### Properties of crystals of space group Imm2 that contain sulfur: lattice parameter a and Young's modulus

Calculations with PET-OMAD-S+D3(BJ) in UPET 0.3.1 supplied the lattice parameter a and Young's modulus shown below for 6 crystals of space group Imm2 that contain sulfur. The mean atomic mass is not a calculated result but follows directly from the formula.

| crystal | a (Å) | Young's modulus (GPa) | mean atomic mass (u) |
|---|---|---|---|
| ZnCdHgS3 | 3.95 | 52.96 | 79.09 |
| Zn5Te2Se2S | 4.03 | 70.20 | 77.21 |
| ZnCd2S3 | 3.94 | 56.49 | 64.40 |
| Zn5TeSeS3 | 3.90 | 78.89 | 62.97 |
| WMo3S8 | 3.11 | 128.94 | 60.68 |
| Mg5Te2Se2S | 4.28 | 30.72 | 56.67 |

On the whole, the lattice parameter a is smaller where the Young's modulus is higher. Compared with ZnCdHgS3, Zn5Te2Se2S has the higher Young's modulus (70.20 GPa against 52.96 GPa) and yet the larger lattice parameter a (4.03 Å against 3.95 Å). Of the crystals listed, WMo3S8 has the highest Young's modulus, at 128.94 GPa, and Mg5Te2Se2S the lowest, at 30.72 GPa. It should be borne in mind that calculations of this sort cannot establish whether all of these crystals can be made. Some exist only on paper.